**Table of volume per atom and minimum direct gap for crystals that contain antimony**

Calculated values of volume per atom and minimum direct gap are given for 17 crystals that contain antimony. All calculations were carried out in CP2K at the rev-vdW-DF2 level.

```
crystal,structure,volume per atom (Å³),minimum direct gap (eV)
CaSb2O6,P-31m,14.050,2.2
TiCoSb,half-Heusler,17.108,1.7
K2CuSbCl6,Fm-3m,27.230,1.6
B2SbP,R3m,15.100,1.4
ScNiSb,half-Heusler,19.014,1.2
Al3SbAs2,Imm2,25.597,1.2
Al4SbAs2P,Pmm2,24.330,1.0
Sb2Se3,Pnma,28.498,0.8
ScPtSb,half-Heusler,21.741,0.6
Al2Ga2SbAs3,P-4m2,25.220,0.5
GeBiSbS4,R3m,24.178,0.4
Al3GaSb4,Amm2,30.247,0.4
GeBi3SbTe7,P3m1,33.952,0.4
GeBi2Sb2Te7,P3m1,33.776,0.3
Bi2Sb2Te3Se3,Cm,31.657,0.2
Al4Bi2SbP,Pmm2,29.098,0.2
ScGeSbTe4,R3m,30.862,0.2
```

The 5 crystals that contain bismuth have a mean minimum direct gap of 0.3 eV, the remaining ones a mean of 1.1 eV. A tendency is seen for the minimum direct gap to be smaller where the volume per atom is larger. Against this tendency, the minimum direct gap of K2CuSbCl6 (1.6 eV) is larger than that of ScPtSb (0.6 eV), even though the volume per atom of K2CuSbCl6 (27.230 Å³) is larger than that of ScPtSb (21.741 Å³).